# Table of density, shear modulus and elastic constant C13 for crystals that contain ruthenium

This table gives the density, shear modulus and elastic constant C13 of 14 crystals that contain ruthenium. All values were calculated with MACE-MPA-0 using MACE.

```
crystal             density (g/cm³)  shear modulus (GPa)  C13 (GPa)
IrRu (P4/mmm)                17.147                  249     263.16
ZrRuMo4N6 (P3m1)              8.855                  137     226.30
Ru7Si4 (P-6m2)                8.785                   51     192.31
TiRu6Mo (P-6m2)              10.842                  111     184.95
CoNiPtRu (P4mm)              13.290                  108     164.44
Co2Cu2Ru (I4/mmm)             9.545                   73     148.04
CoNi2Ru2Si10 (R3m)            5.202                   25     142.43
AlCoRuSn (P4mm)               8.850                   81     122.02
Ca2TiRuO6 (P4/mmm)            4.516                   69     119.68
Ti3Ru2 (I4/mmm)               7.730                   90     109.24
TiAl2Ru3 (P4/mmm)             8.051                  118     104.02
Ru4Si3Pb (R3)                 9.628                   73      92.49
TiRuSi4 (R-3m)                4.714                   39      89.76
ZnRuAs2 (R3m)                 5.968                    7      65.69
```

Crystals with a higher density tend to have a higher shear modulus as well, although the trend is not without exceptions. For Ru4Si3Pb and TiAl2Ru3, the trend is reversed: Ru4Si3Pb has the higher density of the two (9.628 g/cm³ and 8.051 g/cm³), but the shear modulus of Ru4Si3Pb (73 GPa) is lower than that of TiAl2Ru3 (118 GPa).